**Formation energy and band gap of crystals of space group P6_3mc that contain phosphorus**

The table holds calculated formation energy and band gap of 15 crystals of space group P6_3mc that contain phosphorus. Method: PBEsol. Program: VASP 6.6.1.

| crystal | formation energy (eV/atom) | band gap (eV) |
|---|---|---|
| Al5PC3 | -0.109 | 0.000 |
| LiAlPI | -0.163 | 0.000 |
| In3As2P | -0.182 | 0.000 |
| NaHgP | -0.194 | 0.000 |
| LiAlPBr | -0.211 | 0.000 |
| K2NaP | -0.218 | 0.244 |
| LiAlPCl | -0.230 | 0.000 |
| Ga3PN2 | -0.317 | 0.000 |
| Ga3As2P | -0.323 | 0.729 |
| B4P3N | -0.392 | 0.642 |
| Al4As3P | -0.463 | 1.611 |
| Al3As2P | -0.468 | 1.534 |
| Al4AsP3 | -0.533 | 1.621 |
| LiAlPF | -1.275 | 1.660 |
| AlPO4 | -2.719 | 5.454 |

Sorted by formation energy, the crystals show a mostly falling band gap. A crystal with a higher formation energy usually has a smaller band gap. K2NaP does not follow this. Its formation energy is higher than that of Ga3PN2, -0.218 eV/atom against -0.317 eV/atom. Yet its band gap is larger: 0.244 eV against 0.000 eV.